**Calculated band gaps of crystals of two elements**

The following table gives calculated values for the band gaps of 11 crystals of two elements. The calculations were carried out in VASP with DD-r2SCANH. The crystal structures used here had previously been relaxed with r2SCAN. The mean atomic mass is included for comparison. It is fixed by the formula and is not a computed result.

```
crystal    structure  band gap (eV)  mean atomic mass (u)
SnO2            Pbca            4.0                  50.2
ZnSe     zinc blende            2.7                  72.2
ZrS2           Fd-3m            1.4                  51.8
AlP      zinc blende            2.5                  29.0
MgO2            Pa-3            8.4                  18.8
SiO2          C222_1           10.6                  20.0
CaC2            C2/m            4.6                  21.4
CaC2        P4_2/mnm            4.4                  21.4
GeO2            C2/m            5.3                  34.9
GeN2            Pa-3            4.1                  33.5
CdS         wurtzite            2.6                  72.2
```

Among these crystals, the band gap is largest for SiO2 and smallest for ZrS2, with values of 10.6 eV and 1.4 eV respectively. The table suggests an inverse connection between mean atomic mass and band gap. Crystals with a higher mean atomic mass usually show a smaller band gap.

Not every crystal fits this picture. For SnO2 the mean atomic mass is 50.2 u, which is higher than the 29.0 u of AlP, but for AlP the band gap is 2.5 eV, and that of SnO2, 4.0 eV, is larger. It is useful to divide the table into two groups. For the 4 crystals that contain oxygen, the mean band gap is 7.1 eV. For the other crystals it is 3.2 eV.